The distance to the site's neighbours and change in volume per atom of point defects in crystals that contain germanium as calculated

Here we gather the calculated distance to the site's neighbours and change in volume per atom of 17 point defects in crystals that contain germanium. Every value was obtained with GFN1-xTB using tblite 0.8.0.

```
crystal,crystal structure,defect,mean distance to neighbours (Å),change in volume (%)
Si4Ge3C,P-43m,"Mg-doped, cell of 32 atoms",2.20,0.29
Si3Ge5Sn3C,P3m1,6.67% Al,2.46,0.52
SiGeSn,P3m1,25% As,2.50,-0.11
Si5Ge3,R3m,"Ga-doped, cell of 32 atoms",2.51,1.15
Ge,diamond,6.25% P,2.53,-0.98
Si5Ge4Sn,Imm2,10% Ga,2.53,1.63
Si2Ge7Sn,R3m,25% Ga,2.54,1.33
SiGe,P-3m1,"25% Ga, −1.2% biaxial strain in the (0001) plane",2.54,4.31
Ge3Sn,Fmm2,"As-doped, cell of 32 atoms",2.55,-1.05
SiGe4Sn,P2_1,"As-doped, cell of 36 atoms",2.58,-0.66
Ge5Sn7,Pmm2,10% As,2.60,-0.17
SiGe2Sn,P3m1,"Sb-doped, +2% biaxial strain in the (0001) plane, cell of 36 atoms",2.63,-0.33
Si3Ge,Pmm2,"In-doped, +1% biaxial strain in the (100) plane, cell of 32 atoms",2.65,0.60
Si2GeSn,P-4m2,"Bi-doped, +2% biaxial strain in the (001) plane, cell of 32 atoms",2.66,0.32
SiGe6Sn5,P3m1,6.67% Sb,2.68,0.34
Si7Ge,R-3m,"Sb-doped, +0.8% biaxial strain in the (0001) plane, cell of 32 atoms",2.74,1.35
Ge4Sn,I-4m2,6.25% Sb,2.81,0.32
```

Of all the crystals in the table, SiGe with 25% Ga has the largest change in volume per atom, at 4.31 %, whereas As-doped Ge3Sn has the smallest change in volume per atom, at -1.05 %. In this table, the change in volume per atom and the distance to the site's neighbours show no clear relation to each other. Grouping the table in two, the 13 crystals that contain silicon reach a mean change in volume per atom of 0.83 %, and the other crystals one of -0.47 %.